### Crystals of space group P3m1 compared by density, volume per atom and density of states near the Fermi level

For 11 crystals of space group P3m1, the density, volume per atom and density of states near the Fermi level below were calculated with PBE+D3(BJ) in VASP.

| crystal | density (g/cm³) | volume per atom (Å³) | DOS within 0.2 eV of the Fermi level (states/eV per atom) |
|---|---|---|---|
| WSnSeS3 | 6.6 | 20.1 | 0.28 |
| AuBiS2 | 7.4 | 26.3 | 0.26 |
| PtMoTe2S2 | 8.3 | 20.4 | 0.46 |
| Ti2TeSe2S | 5.3 | 21.5 | 0.60 |
| InAuS2 | 6.3 | 24.6 | 0.19 |
| InAuO2 | 8.7 | 16.5 | 0.52 |
| NbMoTe2Se2 | 7.4 | 22.5 | 0.58 |
| NbPtSe3S | 7.5 | 20.4 | 0.48 |
| MoSnTeS3 | 5.7 | 21.3 | 0.42 |
| PtW2S6 | 7.8 | 17.8 | 0.34 |
| NiTeSe | 7.6 | 19.4 | 0.48 |

AuBiS2 has the largest volume per atom in the table (26.3 Å³), and InAuO2 has the smallest (16.5 Å³). Density and volume per atom mostly move in opposite directions here. One exception: AuBiS2 has a higher density than MoSnTeS3 (7.4 g/cm³ against 5.7 g/cm³), while its volume per atom is larger (26.3 Å³ against 21.3 Å³). Despite a larger volume per atom, AuBiS2 has the higher density. Its atoms weigh 118 u on average against 73 u for MoSnTeS3, and since density is mean atomic mass over volume per atom, the heavier atoms explain the result. AuBiS2 and NbPtSe3S have nearly the same density (7.4 g/cm³ and 7.5 g/cm³) but clearly different volume per atom: 26.3 Å³ against 20.4 Å³.

These results do not establish that each crystal can be made, and some of them exist only on paper.